Longitudinal speed of sound, elastic constant C33, elastic constant C44 and elastic constant C12 of crystals of three elements

The longitudinal speed of sound, elastic constant C33, elastic constant C44 and elastic constant C12 given here for 17 crystals of three elements are results of r2SCAN calculations run in the unnamed code.

| crystal | structure | longitudinal speed of sound (km/s) | C33 (GPa) | C44 (GPa) | C12 (GPa) |
|---|---|---|---|---|---|
| WMoO6 | P4/mmm | 8.54 | 631.0 | 71.8 | 267.35 |
| TaNbC | P-3m1 | 6.15 | 487.9 | 113.1 | 161.39 |
| Co3IrSi4 | R3 | 6.68 | 431.8 | 106.5 | 172.51 |
| NbIrRu2 | P4/mmm | 6.12 | 428.7 | 221.8 | 240.71 |
| Ti2TaRu3 | P4/mmm | 5.97 | 422.4 | 95.4 | 145.76 |
| TiCo2Si2 | I4/mmm | 7.54 | 366.3 | 93.5 | 136.31 |
| ZrCuN2 | P3m1 | 6.69 | 333.2 | 46.9 | 170.27 |
| Al3InO6 | R-3 | 8.49 | 328.5 | 79.1 | 143.53 |
| YGaO3 | P6_3cm | 7.09 | 317.5 | 109.7 | 111.04 |
| GaIn3N4 | P3m1 | 5.89 | 274.0 | 54.2 | 109.08 |
| Th2AlH4 | I4/mcm | 4.71 | 218.2 | 67.4 | 60.61 |
| Ge2SeS | P4/mmm | 5.12 | 178.9 | 35.8 | 56.82 |
| YAgGe | P-62m | 4.80 | 160.1 | 65.2 | 49.37 |
| Ga6SbAs5 | P3m1 | 4.84 | 141.2 | 39.4 | 40.29 |
| CdHg4S5 | I-4m2 | 3.39 | 68.9 | 22.9 | 38.48 |
| Rb5Ca2As3 | I4/mmm | 3.37 | 36.0 | 10.6 | 14.26 |
| CsClO3 | R3m | 2.91 | 21.6 | 9.9 | 12.98 |

The longitudinal speed of sound ranges from 2.91 km/s for CsClO3 to 8.54 km/s for WMoO6. A higher longitudinal speed of sound mostly goes with a higher elastic constant C12 in this table. Compared with NbIrRu2, TiCo2Si2 goes against the tendency. Its longitudinal speed of sound is higher (7.54 km/s against 6.12 km/s), but its elastic constant C12 is lower (136.31 GPa against 240.71 GPa).